### The density and volume per atom of selected crystals that contain germanium, as calculated

Each row of the table corresponds to one of 12 crystals that contain germanium and gives its density and volume per atom. The values were calculated with PBE using Quantum ESPRESSO 7.5.

| crystal | structure | density (g/cm³) | volume per atom (Å³) |
|---|---|---|---|
| LaCrGe3 | P6_3/mmc | 7.043 | 19.3 |
| NbGe2Sn | P-4m2 | 5.245 | 28.2 |
| Ru5Si2Ge | P2/m | 9.798 | 13.4 |
| BaSrAl7Ge | P4mm | 3.533 | 22.9 |
| NiPdGe2 | Pmn2_1 | 8.469 | 15.2 |
| GeC | rock salt | 6.647 | 10.6 |
| RuGe | P6_3/mmc | 7.654 | 18.8 |
| MgGe2O5 | Cmcm | 4.690 | 11.0 |
| Zn4SiGeO8 | I-4 | 4.779 | 12.2 |
| GeO2 | fluorite | 6.161 | 9.4 |
| GaGe3 | Fm-3m | 6.202 | 19.2 |
| Sc2SiGeO7 | Cm | 3.727 | 12.3 |

The density ranges from 3.533 g/cm³ for BaSrAl7Ge up to 9.798 g/cm³ for Ru5Si2Ge. In this table, the volume per atom and the density show no clear relation to each other. Density is the mean atomic mass divided by the volume per atom. With the mass in u and the volume in Å³, multiplying the quotient by 1.6605 gives the density in g/cm³. For the 4 crystals that contain oxygen, the mean density comes to 4.839 g/cm³, against 6.824 g/cm³ for the other entries.